For each of 12 point defects in crystals that contain silver, the table gives distance to the site's neighbours, maximum gap near the Fermi level and change in volume per atom. These are PBEsol results obtained with GPAW 26.7.0.

```
crystal,crystal structure,defect,mean distance to neighbours (Å),max. gap near the Fermi level (eV),change in volume (%)
Cs2AgBiF6,Fm-3m,"Zn-doped, cell of 40 atoms",2.32,1.5,-1.07
GaAgTe2,I-42d,"Cd-doped, cell of 32 atoms",2.77,0.3,0.68
SrAgSF,P4/nmm,"Lu-doped, cell of 32 atoms",2.23,1.1,-1.49
AlAgS2,P3m1,12.5% P,2.48,1.0,0.38
LiAgP2S6,C2,16.7% As,2.21,0.5,-0.72
BaAg2S2,C2/m,"8.33% As, −3% biaxial strain in the (10-10) plane",2.58,0.6,0.50
Na2In3AgS6,C2/m,"Sb-doped, cell of 36 atoms",2.88,0.4,2.47
Ag2S,Cmcm,"Br-doped, −2.4% biaxial strain in the (001) plane, cell of 24 atoms",2.80,0.3,0.76
AlGaAg2Se4,I-4,"Zn-doped, cell of 32 atoms",2.42,0.6,-0.19
InAgO2,R-3m,25% Mg,2.12,1.0,-4.30
K3Ag3As2,R-3m,"Ge-doped, cell of 32 atoms",2.55,0.7,0.06
AlAgAs2P2,C2,"Si-doped, cell of 24 atoms",2.38,0.8,-0.57
```

In most cases, the larger the distance to the site's neighbours, the larger the change in volume per atom. The tendency does not hold for Zn-doped Cs2AgBiF6 and LiAgP2S6 with 16.7% As. Although the distance to the site's neighbours of Zn-doped Cs2AgBiF6 (2.32 Å) is larger than that of LiAgP2S6 with 16.7% As (2.21 Å), its change in volume per atom (−1.07 %) is smaller than that of LiAgP2S6 with 16.7% As (−0.72 %). The distance to the site's neighbours of Sb-doped Na2In3AgS6, 2.88 Å, is the largest in the table. That of InAgO2 with 25% Mg, 2.12 Å, is the smallest.